### Longitudinal speed of sound and mean nearest-neighbour distance across crystals of space group Pm that contain nitrogen

Using UPET with PET-MAD-S 1.6, we calculated the longitudinal speed of sound and mean nearest-neighbour distance of 12 crystals of space group Pm that contain nitrogen. The table summarises these values. Unlike the other columns, the mean atomic mass needs no calculation of the crystal. The formula fixes it.

```
crystal	mean atomic mass (u)	longitudinal speed of sound (km/s)	mean nearest-neighbour distance (Å)
Cu2SeC2SN2	36	4.604	1.4914
TiSi4GeN8	25	9.391	1.7487
Zr3Si3N8	34	7.363	1.8242
Ge5SnN8	42	6.772	1.8471
Al2GaInN4	37	7.890	1.9252
ScAl2InN4	34	7.842	1.9428
Hf5GeN8	77	4.510	1.9958
Ti4Ru2C3N3	39	7.941	2.0673
Al2Ga2P3N	38	7.156	2.1544
Lu4AlGaIn4N10	70	5.784	2.2656
ZrHfCN	74	6.530	2.2812
ZrHf3Si2N2	89	5.150	2.3507
```

For the longitudinal speed of sound, the two extremes are TiSi4GeN8, at 9.391 km/s, and Hf5GeN8, at 4.510 km/s. Crystals with a higher mean atomic mass mostly have a lower longitudinal speed of sound, although this is a tendency rather than a strict rule. Compare Ge5SnN8 with Cu2SeC2SN2. Although the mean atomic mass of Ge5SnN8 (42 u) is higher than that of Cu2SeC2SN2 (36 u), the longitudinal speed of sound of Ge5SnN8 (6.772 km/s) is higher than that of Cu2SeC2SN2 (4.604 km/s).